We calculated the maximum gap near the Fermi level and maximum atomic spin moment of 7 lead-doped crystals with mBJ, using VASP, and collected the results in this table. For the structures, we relied on a prior relaxation with r2SCAN.

```
crystal,crystal structure,defect,max. gap near the Fermi level (eV),max. spin moment of an atom (μB)
AlAgS2,I-42d,"Pb-doped, cell of 32 atoms",1.9,0.159
GaAgO2,R-3m,"Pb-doped, cell of 28 atoms",1.6,0.452
YScInN3,P3m1,"Pb-doped, cell of 24 atoms",1.0,0.213
Al2B3N5,R3m,"Pb-doped, cell of 40 atoms",1.5,0.313
Sc2AlIn3N6,Pm,"Pb-doped, cell of 24 atoms",0.9,0.188
NaHF2,R-3m,"Pb-doped, cell of 32 atoms",4.1,0.374
ScN,zinc blende,"Pb-doped, cell of 32 atoms",1.9,0.171
```

In this table, the maximum gap near the Fermi level and the maximum atomic spin moment don't seem to be related in any clear way. The mean maximum gap near the Fermi level is 1.3 eV across the 4 crystals that contain nitrogen, compared with 2.5 eV across the others.